For 8 crystals of space group P3m1, the maximum zone-centre phonon frequency without LO shift and minimum optical phonon frequency were calculated with LDA, using SIESTA 5.4.2. The results are given in the table below.

```
crystal,"max. phonon at Γ, no LO shift (cm⁻¹)",min. optical phonon at Γ (cm⁻¹)
CuAu2Br2Cl,200.46,-61.40
AlCuTe2,371.47,31.58
Ga2SiTe,384.26,42.63
AlGaSbAs,332.21,50.40
Ga3As2P,363.56,56.38
InBSbP,675.41,58.26
GaBSbP,686.15,76.88
AlBSbP,677.43,87.47
```

- The maximum zone-centre phonon frequency without LO shift and the minimum optical phonon frequency mostly move in the same direction. A crystal with a higher maximum zone-centre phonon frequency without LO shift usually also has a higher minimum optical phonon frequency.
- Compare AlCuTe2 and AlGaSbAs: the maximum zone-centre phonon frequency without LO shift is higher for AlCuTe2 (371.47 cm⁻¹ as opposed to 332.21 cm⁻¹), yet the minimum optical phonon frequency of AlCuTe2 is lower, at 31.58 cm⁻¹ against 50.40 cm⁻¹.
- The series AlBSbP 87.47 cm⁻¹, GaBSbP 76.88 cm⁻¹, InBSbP 58.26 cm⁻¹ differs only in one element, taken further down the same group each time. Along it, the minimum optical phonon frequency decreases steadily.
- At the upper end of the minimum optical phonon frequency values is AlBSbP, with 87.47 cm⁻¹. At the lower end is CuAu2Br2Cl, with -61.40 cm⁻¹.

In the phonon table, a negative frequency stands for an imaginary frequency. Where one appears, the structure is not stable in this form.